Maximum zone-centre phonon frequency without LO shift and mean nearest-neighbour distance of crystals of space group P6_3/mmc

For 13 crystals of space group P6_3/mmc I calculated the maximum zone-centre phonon frequency without LO shift and mean nearest-neighbour distance with PBEsol in the unnamed plane-wave code. The results are in the table that follows. The column with the mean atomic mass comes from the formula alone.

```
crystal    mean atomic mass (u)  max. phonon at Γ, no LO shift (cm⁻¹)  mean nearest-neighbour distance (Å)
TaMn2                     96.94                                320.96                                2.475
HfCu3                     92.28                                222.29                                2.593
YCdGe                     91.32                                210.00                                2.807
ZrAs                      83.07                                269.54                                2.678
Ge                        72.63                                289.74                                2.453
Cu                        63.55                                264.69                                2.518
Ru2B3                     46.91                                727.99                                2.044
BaTiO3                    46.64                                776.04                                2.127
Sc2Al                     38.96                                306.93                                2.881
Nb3Al3C5                  38.16                                887.57                                2.083
Ti4SiC3                   31.95                                707.64                                2.167
LaC6                      30.14                               1536.93                                1.628
Al11InO17                 23.57                               1029.16                                1.835
```

Sc2Al has the largest mean nearest-neighbour distance in the table, at 2.881 Å, and LaC6 the smallest mean nearest-neighbour distance, at 1.628 Å. The data show an inverse link between mean nearest-neighbour distance and maximum zone-centre phonon frequency without LO shift, although some crystals may not follow it. One exception is Sc2Al: its mean nearest-neighbour distance is larger than that of HfCu3 (2.881 Å against 2.593 Å), yet its maximum zone-centre phonon frequency without LO shift is higher (306.93 cm⁻¹ against 222.29 cm⁻¹).